**Calculated density and band gap of crystals of three elements**

The density and band gap of 7 crystals of three elements were calculated with the unnamed plane-wave code at the PBE level and are collected in the table.

| crystal | structure | density (g/cm³) | band gap (eV) |
|---|---|---|---|
| MgCd2Te3 | P3m1 | 4.9 | 0.99 |
| RbNbTe2 | P-6m2 | 6.0 | 0.59 |
| HfTiS3 | cubic perovskite | 5.5 | 0.00 |
| Ti5WC6 | P-3m1 | 6.7 | 0.00 |
| CuAg4Au7 | P-1 | 14.8 | 0.00 |
| Zn2Cd3Se5 | I-4m2 | 5.3 | 0.64 |
| LuY2N3 | P-3m1 | 7.6 | 0.11 |

On the whole, the density is lower where the band gap is larger. Not every pair fits. LuY2N3 has a band gap of 0.11 eV and HfTiS3 one of 0.00 eV, yet the density of LuY2N3 (7.6 g/cm³) is higher than that of HfTiS3 (5.5 g/cm³).